### A table of Debye temperature and longitudinal speed of sound for crystals that contain copper

Below are 13 crystals that contain copper with their Debye temperature and longitudinal speed of sound, each calculated with WC using SIESTA 5.4.2.

| crystal | elastic Debye temperature (K) | longitudinal speed of sound (km/s) |
|---|---|---|
| Ti3Cu (Pm-3n) | 429.7 | 6.1 |
| ZrZnCu2 (Heusler) | 384.0 | 5.4 |
| ZnCu2SiS4 (I-4) | 377.6 | 5.9 |
| MgCu2 (P6/mmm) | 366.6 | 5.0 |
| CuAsS2 (P3m1) | 339.2 | 5.4 |
| Li3Cu (Cu3Au type) | 317.5 | 4.5 |
| Cu5Ag3 (I4/mmm) | 316.4 | 4.7 |
| Ga3CuP2Te2 (P-4m2) | 282.5 | 4.6 |
| LaCu2 (P6/mmm) | 232.3 | 4.0 |
| GaCuTe2 (I-42d) | 230.4 | 3.9 |
| CuPtSn2 (P-3m1) | 227.0 | 3.9 |
| CuAu3 (Cu3Au type) | 219.7 | 3.8 |
| TlCuTe2 (P-4m2) | 157.6 | 3.1 |

There is a tendency for the Debye temperature and the longitudinal speed of sound to rise together, so a higher Debye temperature usually comes with a higher longitudinal speed of sound. One exception is ZrZnCu2, with a Debye temperature of 384.0 K and a longitudinal speed of sound of 5.4 km/s, compared with ZnCu2SiS4, with a Debye temperature of 377.6 K and a longitudinal speed of sound of 5.9 km/s. Its Debye temperature is higher, but its longitudinal speed of sound is lower.